# Table of effective electron mass, effective hole mass and band gap for crystals of four elements

For 11 crystals of four elements, this entry gives effective electron mass, effective hole mass and band gap as obtained from r2SCAN+rVV10 calculations in the unnamed code. The crystal structures had been relaxed with PBE before these calculations.

| crystal | electron mass (mₑ) | hole mass (mₑ) | band gap (eV) |
|---|---|---|---|
| ZrTiN2O (Cc) | 1.338 | 1.8 | 2.0 |
| Au2BiSbS4 (Cc) | 1.129 | 0.7 | 1.5 |
| BaSrAg4O4 (C2) | 0.980 | 0.8 | 1.8 |
| LaLuAl2O6 (I-42m) | 0.705 | 1.1 | 4.3 |
| ZnSnBi2O6 (Cm) | 0.572 | 1.1 | 2.2 |
| SrCdAg4O4 (C2) | 0.512 | 1.5 | 0.8 |
| ZrSnPb2O6 (I4mm) | 0.334 | 0.7 | 2.8 |
| Ga3In3B2N8 (Cm) | 0.145 | 0.3 | 0.4 |
| Al2Ga3In3N8 (Cm) | 0.138 | 0.4 | 1.1 |
| Zn4Cd3HgSe8 (R3m) | 0.080 | 0.2 | 0.8 |
| Zn4CdHg3Se8 (R3m) | 0.041 | 0.1 | 0.3 |

Of the crystals listed, ZrTiN2O has the largest effective electron mass, 1.338 mₑ, and Zn4CdHg3Se8 the smallest, 0.041 mₑ. In most cases, a crystal whose effective electron mass is larger also has a larger effective hole mass. Against the trend, Au2BiSbS4 combines a larger effective electron mass than SrCdAg4O4 (1.129 mₑ versus 0.512 mₑ) with a smaller effective hole mass (0.7 mₑ versus 1.5 mₑ). The 3 crystals that contain cadmium have a mean effective electron mass of 0.211 mₑ. The others average 0.668 mₑ.